## Computed values for crystals that contain iron: net spin moment per atom and density of states near the Fermi level

Below, the net spin moment per atom and density of states near the Fermi level of 7 crystals that contain iron are shown. These values were obtained from LDA calculations in CP2K 2026.2. Before these calculations, the structures had been relaxed with PBE. The mean atomic mass is not a result of the calculations. It follows from the formula.

| crystal | structure | mean atomic mass (u) | net moment per atom (μB) | DOS within 0.2 eV of the Fermi level (states/eV per atom) |
|---|---|---|---|---|
| FeCu4 | R-3m | 62 | 0.00 | 1.045 |
| Fe5Co | P-3m1 | 56 | 2.33 | 1.353 |
| FeB | Pnma | 33 | 0.61 | 0.827 |
| Fe2Ni | I4/mmm | 57 | 1.95 | 0.808 |
| MgFeO2 | R-3m | 28 | 1.00 | 0.434 |
| Fe4N | P-43m | 47 | 1.81 | 1.063 |
| CrFeO3 | R32 | 31 | 0.00 | 1.726 |

In this table, no clear relation is seen between density of states near the Fermi level and net spin moment per atom. Compare FeCu4 and Fe4N. Their density of states near the Fermi level is close (1.045 states/eV per atom, 1.063 states/eV per atom). Their net spin moment per atom clearly differs (0.00 μB, 1.81 μB).